# Calculated volume per atom and density for crystals of two elements

For 8 crystals of two elements, volume per atom and density were computed using PBEsol+rVV10 in VASP, and the results are collected below. Mean atomic mass follows from the chemical formula alone and is given for comparison.

| crystal | volume per atom (Å³) | density (g/cm³) | mean atomic mass (u) |
|---|---|---|---|
| Mg3Sb2 (P-3m1) | 25.71 | 4.1 | 63.3 |
| ZnS (wurtzite) | 19.19 | 4.2 | 48.7 |
| TaSe2 (CdI2 type) | 20.92 | 9.0 | 113.0 |
| CrBr2 (C2/m) | 25.82 | 4.5 | 70.6 |
| Sc2C (antifluorite) | 14.48 | 3.9 | 34.0 |
| GaP (wurtzite) | 20.00 | 4.2 | 50.3 |
| TaN (NiAs type) | 10.60 | 15.3 | 97.5 |
| BeTe (zinc blende) | 22.01 | 5.2 | 68.3 |

Between Sc2C (3.9 g/cm³) and TaN (15.3 g/cm³) lies the whole spread of density in this table. Sorting by mean atomic mass puts the crystals roughly, but not strictly, in order of rising density. Not every pair fits. Mg3Sb2 has 63.3 u for the mean atomic mass and ZnS has 48.7 u, but the density of Mg3Sb2 (4.1 g/cm³) is lower than that of ZnS (4.2 g/cm³). Volume per atom of Mg3Sb2 is 25.71 Å³, against 19.19 Å³ for ZnS. That is why Mg3Sb2 is the less dense of the two even with heavier atoms. Density is mean atomic mass over volume per atom.